**Density and volume per atom of crystals that contain molybdenum**

Here we look at 10 crystals that contain molybdenum. Their density and volume per atom were calculated with PET-OMat-S+D3(BJ) in UPET 0.3.1 and are given in the table. The column with the mean atomic mass needs no calculation, since the formula fixes it.

| crystal | density (g/cm³) | mean atomic mass (u) | volume per atom (Å³) |
|---|---|---|---|
| WMo2Te2Se2S2 (P3m1) | 7.5 | 94.8 | 20.876 |
| WMo3Se8 (Imm2) | 7.7 | 92.0 | 19.829 |
| W3MoSe2S6 (Cm) | 7.6 | 83.1 | 18.127 |
| Mo4Se7S (Cm) | 6.9 | 80.7 | 19.476 |
| W3MoS8 (P-6m2) | 7.1 | 75.3 | 17.596 |
| WMo3Se2S6 (P3m1) | 6.3 | 68.5 | 18.038 |
| WMo2S6 (Cm) | 6.0 | 63.1 | 17.527 |
| Mo2SeS3 (C2/m) | 5.6 | 61.2 | 18.084 |
| Ta2Mo2O11 (R-3m) | 5.1 | 48.7 | 15.723 |
| KLaMgMoO6 (F-43m) | 5.3 | 39.4 | 12.279 |

Of the crystals in the table, WMo2Te2Se2S2 has the largest volume per atom, at 20.876 Å³, and KLaMgMoO6 has the smallest volume per atom, at 12.279 Å³. The volume per atom and the mean atomic mass mostly rise together here. Not every pair fits. Mo2SeS3 has a volume per atom of 18.084 Å³ and W3MoS8 one of 17.596 Å³, so the volume per atom of Mo2SeS3 is larger, but the mean atomic mass of Mo2SeS3 is lower: 61.2 u, compared with 75.3 u for W3MoS8. Averaged over the 6 crystals that contain selenium, the volume per atom is 19.072 Å³. For the rest it is 15.781 Å³.